Calculations with rSCAN in VASP gave the effective hole mass and effective electron mass of the 16 crystals that contain gallium in this table. Only the mean atomic mass is taken from the formula. The calculations do not supply it.

| crystal | hole mass (mₑ) | electron mass (mₑ) | mean atomic mass (u) |
|---|---|---|---|
| AlGa2Sb3 (Imm2) | 0.11 | 0.049 | 88.62 |
| GaAs (wurtzite) | 0.13 | 0.052 | 72.32 |
| Ga4As3P (Cm) | 0.14 | 0.072 | 66.83 |
| Ga3As2P (P3m1) | 0.15 | 0.085 | 65.00 |
| AlGa2As3 (Imm2) | 0.17 | 0.080 | 65.20 |
| GaInP2 (P-4m2) | 0.20 | 0.107 | 61.62 |
| GaB3P4 (P-43m) | 0.24 | 0.261 | 28.26 |
| AlGaInP3 (P3m1) | 0.27 | 0.153 | 50.74 |
| AlGaCu2Se4 (I-4) | 0.34 | 0.121 | 67.46 |
| ScGaIn2N4 (Pm) | 0.45 | 0.190 | 50.04 |
| LiGaSe2 (I-42d) | 0.49 | 0.272 | 58.65 |
| LiGaSeS (I2_12_12_1) | 0.58 | 0.314 | 46.92 |
| AlGa2InS6 (R3) | 0.64 | 0.146 | 47.36 |
| Al3Ga3In2N8 (Pm) | 0.67 | 0.214 | 39.49 |
| AlGaAg2O4 (C2/m) | 1.13 | 0.281 | 47.06 |
| GaHO2 (Pnma) | 3.13 | 0.310 | 25.68 |

Crystals with a larger effective electron mass mostly have a lower mean atomic mass. LiGaSe2 breaks this tendency: its effective electron mass is larger than that of AlGa2InS6 (0.272 mₑ against 0.146 mₑ), yet its mean atomic mass is higher (58.65 u against 47.36 u). The mean effective electron mass is 0.072 mₑ among the 4 crystals that contain arsenic and 0.202 mₑ among the rest. The effective electron mass ranges from 0.049 mₑ for AlGa2Sb3 to 0.314 mₑ for LiGaSeS.

Calculations of this kind do not establish that all these crystals can be made, and some are known only on paper.